## Overview of density, volume per atom and density of states near the Fermi level in crystals of space group P6_3/mmc

Calculated with PBE in VASP, the density, volume per atom and density of states near the Fermi level of 17 crystals of space group P6_3/mmc are collected in the table below.

| crystal | density (g/cm³) | volume per atom (Å³) | DOS within 0.2 eV of the Fermi level (states/eV per atom) |
|---|---|---|---|
| GdMnPb | 9.70 | 23.9 | 1.55 |
| GaRu3 | 11.03 | 14.0 | 1.37 |
| TiCuSb | 7.55 | 17.1 | 1.20 |
| TiCuBi | 9.44 | 18.8 | 0.85 |
| MnSi | 4.03 | 17.1 | 0.79 |
| Ta2Sb | 13.89 | 19.3 | 0.76 |
| NaSb | 3.20 | 37.5 | 0.75 |
| InCoCu | 8.92 | 14.7 | 0.65 |
| NaAuAs | 6.90 | 23.6 | 0.61 |
| InNiAu | 11.90 | 17.2 | 0.56 |
| TiCuAs | 6.78 | 15.2 | 0.48 |
| Pd2Si | 9.24 | 14.4 | 0.47 |
| BaZrTe3 | 5.78 | 35.1 | 0.39 |
| LaMoGe3 | 7.47 | 20.1 | 0.38 |
| PbSbO2 | 7.68 | 19.5 | 0.32 |
| VWN2 | 11.54 | 9.4 | 0.28 |
| SrCuSb | 5.68 | 26.6 | 0.07 |

Of all entries, GdMnPb has the highest density of states near the Fermi level, at 1.55 states/eV per atom, and SrCuSb the lowest, at 0.07 states/eV per atom. In these data, density and density of states near the Fermi level do not appear to be related in any clear way. A similar density does not imply a similar density of states near the Fermi level: TiCuSb and LaMoGe3 have 7.55 g/cm³ and 7.47 g/cm³, but 1.20 states/eV per atom and 0.38 states/eV per atom. The series TiCuAs 0.48 states/eV per atom, TiCuSb 1.20 states/eV per atom, TiCuBi 0.85 states/eV per atom changes one element down a group, yet the density of states near the Fermi level does not move steadily either way. Calculated densities with PBE are usually slightly too low, since the volumes come out slightly larger than measured.